### Band gaps across crystals of two elements

This table brings together 10 crystals of two elements and reports their band gaps, which we compute with HSE06 in VASP. All calculations start from structures that PBE+D3(BJ) had already relaxed. The formula alone determines the mean atomic mass, so this column is not a calculated result.

```
crystal	structure	band gap (eV)	mean atomic mass (u)
BiI3	R-3	3.062	147.4
PtSe2	CdI2 type	0.000	117.7
PtAs2	CdI2 type	0.000	115.0
CaI2	CdI2 type	4.521	98.0
CuI	zinc blende	2.698	95.2
RuSe2	CdI2 type	0.000	86.3
TiBr4	P2/c	2.772	73.5
CdS	zinc blende	2.156	72.2
CdS	rock salt	1.249	72.2
CrO3	Ama2	3.365	25.0
```

Of the crystals in the table, 3 contain iodine. Their mean band gap is 3.427 eV, against 1.363 eV for the remainder. In this set, the band gap does not follow the mean atomic mass in any recognizable way.